The table lists the minimum direct gaps of 8 crystals that contain oxygen, calculated with RPBE in GPAW. Structural relaxation was carried out earlier with a separate method, PBE. The column for mean atomic mass is derived from the formula, not from the calculations.

```json
[
  {"crystal": "LiAlO2", "structure": "R-3m", "minimum direct gap (eV)": 6.4, "mean atomic mass (u)": 16.48},
  {"crystal": "CaCO3", "structure": "Ama2", "minimum direct gap (eV)": 5.0, "mean atomic mass (u)": 20.02},
  {"crystal": "LuScSi2O7", "structure": "C2", "minimum direct gap (eV)": 4.8, "mean atomic mass (u)": 35.28},
  {"crystal": "Li2TaSbO6", "structure": "R-3", "minimum direct gap (eV)": 3.3, "mean atomic mass (u)": 41.26},
  {"crystal": "SnPbO3", "structure": "Amm2", "minimum direct gap (eV)": 1.9, "mean atomic mass (u)": 74.78},
  {"crystal": "NbNO", "structure": "I4_1md", "minimum direct gap (eV)": 1.5, "mean atomic mass (u)": 40.97},
  {"crystal": "Cd3SiO5", "structure": "P4/nmm", "minimum direct gap (eV)": 1.0, "mean atomic mass (u)": 49.48},
  {"crystal": "ZnSnO3", "structure": "C2/m", "minimum direct gap (eV)": 0.9, "mean atomic mass (u)": 46.42}
]
```

In most cases, the crystals with the higher mean atomic mass have the smaller minimum direct gap. The tendency does not hold for SnPbO3 and ZnSnO3. Although SnPbO3 has a higher mean atomic mass, 74.78 u compared with 46.42 u, its minimum direct gap of 1.9 eV is larger than the 0.9 eV of ZnSnO3. Across the table, the minimum direct gap spans from 0.9 eV for ZnSnO3 up to 6.4 eV for LiAlO2.